**Point defects in crystals that contain indium: distance to the site's neighbours and change in volume per atom**

Listed are 11 point defects in crystals that contain indium. For each, distance to the site's neighbours and change in volume per atom were calculated with PBEsol, using VASP.

```json
[
  {"crystal": "ScInN2", "crystal structure": "P2/m", "defect": "16.7% Se", "mean distance to neighbours (Å)": 2.729, "change in volume (%)": 18.46},
  {"crystal": "InN", "crystal structure": "rock salt", "defect": "S-doped, cell of 32 atoms", "mean distance to neighbours (Å)": 2.521, "change in volume (%)": 4.38},
  {"crystal": "GaInSb2", "crystal structure": "R3m", "defect": "Pb-doped, cell of 28 atoms", "mean distance to neighbours (Å)": 2.899, "change in volume (%)": 1.61},
  {"crystal": "InAlSb2", "crystal structure": "P-4m2", "defect": "Si-doped, −2.25% biaxial strain in the (001) plane, cell of 32 atoms", "mean distance to neighbours (Å)": 2.624, "change in volume (%)": 0.75},
  {"crystal": "Y6ScInN8", "crystal structure": "P2/m", "defect": "6.25% C", "mean distance to neighbours (Å)": 2.447, "change in volume (%)": 0.70},
  {"crystal": "ScIn3O6", "crystal structure": "R3", "defect": "8.33% Cd", "mean distance to neighbours (Å)": 2.273, "change in volume (%)": 0.51},
  {"crystal": "In2AsN", "crystal structure": "P3m1", "defect": "16.7% Cd", "mean distance to neighbours (Å)": 2.277, "change in volume (%)": -0.38},
  {"crystal": "ZrInFeCo", "crystal structure": "F-43m", "defect": "25% Ta", "mean distance to neighbours (Å)": 2.601, "change in volume (%)": -1.38},
  {"crystal": "GaIn2P3", "crystal structure": "I-4m2", "defect": "O-doped, cell of 30 atoms", "mean distance to neighbours (Å)": 2.264, "change in volume (%)": -2.48},
  {"crystal": "In2Cd3SnO8", "crystal structure": "Cm", "defect": "Ga-doped, cell of 28 atoms", "mean distance to neighbours (Å)": 2.324, "change in volume (%)": -2.61},
  {"crystal": "In2O3", "crystal structure": "R-3c", "defect": "25% Si", "mean distance to neighbours (Å)": 1.838, "change in volume (%)": -7.06}
]
```

In most cases, the larger the change in volume per atom, the larger the distance to the site's neighbours. The tendency does not hold for S-doped InN compared with Si-doped InAlSb2. Although S-doped InN has the larger change in volume per atom (4.38 %, against 0.75 % for Si-doped InAlSb2), its distance to the site's neighbours of 2.521 Å is smaller than the 2.624 Å of Si-doped InAlSb2. For the 3 entries that contain scandium, the mean change in volume per atom is 6.56 %. It is -0.90 % for all other entries.